Using Quantum ESPRESSO with PBE+D3(BJ), I obtained ionisation energy, minimum direct gap and electron affinity for 14 single layers. These are listed in the table.

```
crystal      ionisation energy (eV)  minimum direct gap (eV)  electron affinity (eV)
Si2CO2                         7.12                    2.749                    4.43
LiInI2Br2                      6.68                    1.742                    4.96
Hg3B2O6                        6.51                    3.474                    3.06
BiI3                           6.45                    2.671                    3.89
AgNO2                          6.34                    1.905                    5.04
Mg2SnBr6                       6.31                    3.263                    3.41
Sn3Se2S4                       6.15                    0.932                    5.22
HgI2                           6.11                    1.842                    4.27
Bi4TeSe5                       5.87                    1.268                    4.92
SiP                            5.77                    1.871                    3.92
InBiSe3                        5.71                    0.646                    5.06
Bi4Te3S3                       5.45                    0.765                    4.95
K2Pb3C3O9F2                    5.06                    3.230                    1.83
P                              4.91                    0.724                    4.19
```

On the whole, a larger minimum direct gap goes with a smaller electron affinity in this table. AgNO2 and P are an exception. AgNO2 has the larger minimum direct gap (1.905 eV against 0.724 eV). Yet its electron affinity is larger, at 5.04 eV against 4.19 eV.